Values of effective electron mass and band gap for 7 crystals that contain nitrogen are given below. They were computed with VASP 6.6.1 using TPSS. Before the property calculations, each structure was relaxed with r2SCAN. Mean atomic masses are obtained from the formulas and are independent of the calculations.

| crystal | structure | electron mass (mₑ) | mean atomic mass (u) | band gap (eV) |
|---|---|---|---|---|
| Al8SbAs4PN2 | Fmm2 | 0.140 | 43.52 | 0.56 |
| Al3P2N | Pm | 0.677 | 26.15 | 0.59 |
| GeSn2N4 | P2_1/m | 0.125 | 52.30 | 0.62 |
| Sc2AlIn3N6 | P2/m | 0.132 | 45.45 | 0.98 |
| Hf3Ge3N8 | P-6 | 0.319 | 61.82 | 1.70 |
| ScAl5N6 | P3m1 | 1.015 | 21.99 | 3.05 |
| Li14P2N6O3 | P-3 | 0.626 | 11.65 | 3.91 |

Effective electron mass: maximum 1.015 mₑ for ScAl5N6, minimum 0.125 mₑ for GeSn2N4. A higher mean atomic mass mostly goes with a smaller effective electron mass. Hf3Ge3N8 departs from the tendency relative to Sc2AlIn3N6: mean atomic mass 61.82 u against 45.45 u, effective electron mass 0.319 mₑ against 0.132 mₑ. Its effective electron mass is thus larger although its mean atomic mass is higher.